Using PySCF, I obtained the band gap and effective hole mass of 9 crystals that contain germanium at the PBE level. These calculated values are listed in the table. The mean atomic mass is given for reference and comes from the chemical formula, not from any calculation.

\begin{tabular}{lrrrr}
\hline
crystal & structure & mean atomic mass (u) & band gap (eV) & hole mass (mₑ) \\
\hline
Si7Ge5 & P3m1 & 47 & 0.496 & 0.1 \\
Si3Ge2 & C2/m & 46 & 0.566 & 0.2 \\
Si5Ge & Pmma & 36 & 0.618 & 0.2 \\
HfPtGe & half-Heusler & 149 & 1.120 & 0.3 \\
ZrPtGe & half-Heusler & 120 & 1.257 & 0.4 \\
MoGePbO6 & P312 & 52 & 0.646 & 0.6 \\
HfSi2GeO8 & I-4m2 & 36 & 1.187 & 2.1 \\
CaMoGeO6 & P312 & 34 & 1.857 & 2.4 \\
BaMoGeO6 & P312 & 45 & 1.635 & 2.5 \\
\hline
\end{tabular}

- I observe a general tendency for the effective hole mass to be larger in crystals whose band gap is larger, with some exceptions.
- This does not hold for HfPtGe and MoGePbO6. Although HfPtGe has the larger band gap (1.120 eV against 0.646 eV), its effective hole mass (0.3 mₑ) is smaller than that of MoGePbO6 (0.6 mₑ).
- In this set, the effective hole mass is largest for BaMoGeO6 and smallest for Si7Ge5, at 2.5 mₑ and 0.1 mₑ respectively.